We report the effective electron mass and band gap of 9 crystals that contain antimony. Every value results from a calculation with r2SCAN+D3(BJ) in VASP 6.6.1. We relax all crystal structures with r2SCAN before these calculations.

| crystal | structure | electron mass (mₑ) | band gap (eV) |
|---|---|---|---|
| KNaSb2O6 | R3 | 0.425 | 3.43 |
| Al5GaSb2As4 | Cm | 0.350 | 1.36 |
| Al7Sb2P5 | R3m | 0.339 | 0.42 |
| Al4Ga2Sb5As | Cm | 0.196 | 0.83 |
| Al5Sb3As2 | R3m | 0.132 | 0.82 |
| Al3Ga3Sb2As4 | Cm | 0.097 | 1.05 |
| AlGa5Sb2As4 | P1 | 0.054 | 0.69 |
| AlGaInSbAs2 | C2 | 0.053 | 0.52 |
| In3SbP2 | I-4m2 | 0.033 | 0.30 |

- The effective electron mass and the band gap follow a common trend: where the effective electron mass is larger, the band gap is usually larger too.
- Al7Sb2P5 and Al3Ga3Sb2As4 illustrate a departure: the effective electron mass is 0.339 mₑ for Al7Sb2P5 and 0.097 mₑ for Al3Ga3Sb2As4, but the band gap of Al7Sb2P5 (0.42 eV) is smaller than that of Al3Ga3Sb2As4 (1.05 eV).
- The largest band gap belongs to KNaSb2O6 (3.43 eV) and the smallest band gap to In3SbP2 (0.30 eV).